Maximum gap near the Fermi level and defect formation energy of point defects in crystals that contain sulfur

Each of the 11 point defects in crystals that contain sulfur in the table was calculated with rVV10 in the unnamed code, and the table gives the resulting maximum gap near the Fermi level and defect formation energy.

| crystal | crystal structure | defect | max. gap near the Fermi level (eV) | defect formation energy (eV) |
|---|---|---|---|---|
| ZrHf3S8 | C2/m | Hf vacancy (site 2 of 2), cell of 23 atoms | 1.04 | 6.8 |
| W2Se3S | P3m1 | Se vacancy (site 1 of 3), cell of 23 atoms | 0.59 | 2.7 |
| Ga8Se5S3 | P3m1 | Se-on-S antisite (site 1 of 3), cell of 48 atoms | 0.50 | 0.3 |
| Mo2SeS3 | Pm | Mo vacancy (next to 4 S and 2 Se), cell of 35 atoms | 0.47 | 5.9 |
| GeSnSeS | Pm | S vacancy (next to 1 Ge and 2 Sn), cell of 31 atoms | 0.44 | 2.4 |
| Al4TeSeS2 | P3m1 | S vacancy (site 2 of 2), cell of 71 atoms | 0.36 | 4.1 |
| SiSnS4 | P-4m2 | Si-on-S antisite (next to 2 Si), cell of 24 atoms | 0.36 | 2.6 |
| Bi2Sb2Te5S | Cm | Sb interstitial, cell of 31 atoms | 0.34 | 2.3 |
| Hf2PtS6 | P-3m1 | Pt vacancy, cell of 35 atoms | 0.31 | 3.7 |
| GaInSeS | P-6m2 | S vacancy, cell of 31 atoms | 0.27 | 2.2 |
| Zr3TiSe3S5 | P3m1 | Zr vacancy (site 2 of 3), cell of 35 atoms | 0.21 | 6.3 |

The maximum gap near the Fermi level ranges from 0.21 eV for the Zr vacancy in Zr3TiSe3S5 to 1.04 eV for the Hf vacancy in ZrHf3S8. Sorting the crystals by defect formation energy does not bring any clear order into their maximum gaps near the Fermi level. Each defect is treated as neutral, and its energy is taken for atoms exchanged with the pure elements.